Minimum optical phonon frequency and Debye temperature across crystals that contain nitrogen

The numbers in this table are calculated, not measured: minimum optical phonon frequency and Debye temperature for 10 crystals that contain nitrogen, from PET-MAD-S 1.6 runs in UPET.

```
crystal	structure	min. optical phonon at Γ (cm⁻¹)	elastic Debye temperature (K)
HfTiMo2N4	P2/m	-116.5	643
Sc2AlInN4	Pmmm	-105.9	774
Ga2BiN3	Cm	75.1	374
YIn2N3	P-3m1	103.6	498
Ta2VCN2	P3m1	111.8	629
VN	wurtzite	146.6	428
NbMo3C2N2	Pm	147.4	694
Ta5NbN6	Cm	147.6	528
YSc2N3	I4/mmm	169.5	764
Mg2AsN3	Cmc2_1	190.5	651
```

We see no clear connection between minimum optical phonon frequency and Debye temperature for these crystals. The Debye temperature runs from 374 K for Ga2BiN3 up to 774 K for Sc2AlInN4. A close match in minimum optical phonon frequency doesn't mean a close Debye temperature. Compare VN (146.6 cm⁻¹, 428 K) with NbMo3C2N2 (147.4 cm⁻¹, 694 K). The table gives the phonon frequencies. Keep in mind that a negative number here is an imaginary frequency, which means the structure is unstable in this form.